Calculations with PBEsol in VASP gave the effective hole mass and effective electron mass listed here. The table holds 11 crystals that contain gallium. A caveat: calculations of this kind cannot tell us if every crystal here can be made. Some are known only on paper.

```
crystal,structure,hole mass (mₑ),electron mass (mₑ)
Al3Ga2InAs6,Pm,0.16,0.064
GaInP2,Pmn2_1,0.17,0.077
Al3Ga2InAs4P2,P1,0.19,0.087
Ga2InN3,R3,0.28,0.099
Al2Ga4As5P,P3m1,0.16,0.122
AlGaS3,R3c,0.60,0.181
Al2GaInN4,Cm,0.56,0.194
GaAlN2,P-6m2,0.45,0.216
Al6GaP7,R3m,0.35,0.329
BaHfGa2O6,P4/mmm,1.15,0.550
VGaC2,Cm,2.39,1.523
```

Crystals with a larger effective electron mass mostly have a larger effective hole mass as well. The tendency does not hold for Al6GaP7 and AlGaS3. The effective electron mass is 0.329 mₑ for Al6GaP7 and 0.181 mₑ for AlGaS3. The effective hole mass is 0.35 mₑ for Al6GaP7 and 0.60 mₑ for AlGaS3, so smaller for Al6GaP7. Al2Ga4As5P versus Al3Ga2InAs4P2 is likewise an exception. Effective electron mass: 0.122 mₑ for Al2Ga4As5P, 0.087 mₑ for Al3Ga2InAs4P2. So Al2Ga4As5P has the larger effective electron mass. Effective hole mass: 0.16 mₑ for Al2Ga4As5P, 0.19 mₑ for Al3Ga2InAs4P2. So its effective hole mass is smaller. Split the table in two. The 7 crystals that contain aluminium have a mean effective electron mass of 0.170 mₑ. The rest have a mean of 0.562 mₑ. VGaC2 has the largest effective electron mass, at 1.523 mₑ. Al3Ga2InAs6 has the smallest, at 0.064 mₑ.